## Density and formation energy of crystals that contain selenium

For 10 crystals that contain selenium, we calculated the density and formation energy. The calculations used vdW-DF-C09 and were carried out in SIESTA.

| crystal | structure | density (g/cm³) | formation energy (eV/atom) |
|---|---|---|---|
| Ga2In2TeSe3 | Fmm2 | 5.79 | -0.4684 |
| CdSe | zinc blende | 5.51 | -0.5293 |
| Al4Te2SeS | P3m1 | 3.64 | -0.5601 |
| GaIn2Se4 | P3m1 | 5.23 | -0.4740 |
| Mo2TeSe2S | P3m1 | 6.79 | -0.6330 |
| GeBiSbSe4 | I-4m2 | 6.27 | -0.2187 |
| BiSeS | C2/m | 7.02 | -0.4280 |
| Mg2SeS | Cm | 2.67 | -1.4272 |
| Au2HgSnSe4 | I-42m | 7.68 | 0.0386 |
| BiSe | wurtzite | 7.72 | -0.0046 |

There is a clear tendency here. The density is usually higher when the formation energy is higher. GaIn2Se4 and Mo2TeSe2S go against this tendency. GaIn2Se4 has the higher formation energy, -0.4740 eV/atom against -0.6330 eV/atom. Yet its density is lower, 5.23 g/cm³ against 6.79 g/cm³. Computing a crystal's properties does not show that it can be made. Several of these crystals exist only on paper.